# Band gap, density and formation energy of crystals of space group P1 that contain sulfur: calculated values

The table lists the calculated band gap, density and formation energy of 12 crystals of space group P1 that contain sulfur. All values were obtained with PBEsol in the unnamed plane-wave code.

| crystal | band gap (eV) | density (g/cm³) | formation energy (eV/atom) |
|---|---|---|---|
| ZnHg2SeS2 | 0.0 | 6.99 | −0.380 |
| Zn6Te2Se3S | 0.4 | 5.96 | −0.437 |
| GaAg2BSe3S | 1.1 | 5.75 | −0.282 |
| In4Cu4Te3SeS4 | 0.0 | 5.59 | −0.344 |
| Zn4Cd8Te4Se5S3 | 0.6 | 5.53 | −0.522 |
| In2Cu2TeSeS2 | 0.0 | 5.52 | −0.371 |
| In4Cu4TeSe3S4 | 0.0 | 5.46 | −0.394 |
| In4Te3S3 | 0.9 | 5.08 | −0.377 |
| ScAlGa4In2S12 | 1.1 | 3.95 | −0.797 |
| GeSn3Se2S6 | 1.6 | 3.91 | −0.310 |
| Ge6Se7S5 | 1.7 | 3.82 | −0.273 |
| Li8SeS3O16 | 4.7 | 2.38 | −1.864 |

In this set, the formation energy does not follow the density in any clear way. Of all entries, Ge6Se7S5 has the highest formation energy (−0.273 eV/atom) and Li8SeS3O16 the lowest formation energy (−1.864 eV/atom). Measured band gaps are usually larger than those from PBEsol.